Calculated electron affinity, ionisation energy and band gap of films with (110) faces

In the following table I have gathered the electron affinity, ionisation energy and band gap of 8 films with (110) faces, which were obtained from PBE+D3(BJ) calculations carried out in GPAW 26.7.0. These calculations start from crystal structures which had been relaxed with PBEsol beforehand.

\begin{tabular}{lrrrrr}
\hline
crystal & crystal structure & film & electron affinity (eV) & ionisation energy (eV) & band gap (eV) \\
\hline
AlSb(110) & zinc blende & 13.1 Å & 4.0 & 4.661 & 0.66 \\
Zn3TeSe2(110) & – & 12 Å, Te at the surface & 3.6 & 5.035 & 1.44 \\
GaCuSe2(110) & I-42d & 4.0 Å & 3.6 & 5.546 & 1.93 \\
Zn2GeO4(110) & I-42d & 12.6 Å & 5.4 & 7.472 & 2.06 \\
BeSe(110) & zinc blende & 10.9 Å & 3.6 & 5.925 & 2.33 \\
ZnBeO2(110) & I-42d & 9.0 Å & 3.5 & 6.322 & 2.78 \\
ZnS(110) & zinc blende & 3.8 Å & 3.0 & 6.073 & 3.11 \\
SiO2(110) & C222\_1 & 4.3 Å & 2.8 & 8.321 & 5.51 \\
\hline
\end{tabular}

At 5.51 eV, the band gap of SiO2(110) is the largest in the table, whereas AlSb(110) has the smallest band gap, with 0.66 eV. Crystals with a higher ionisation energy tend to have a larger band gap as well, although this is a general tendency and not a strict rule.

Not all crystals fit this pattern, as the case of Zn2GeO4(110) and ZnS(110) shows: the ionisation energy of Zn2GeO4(110) is higher (7.472 eV against 6.073 eV), while its band gap is smaller (2.06 eV against 3.11 eV). Among the 3 crystals that contain oxygen, the band gap averages 3.45 eV, whereas the other crystals average 1.89 eV.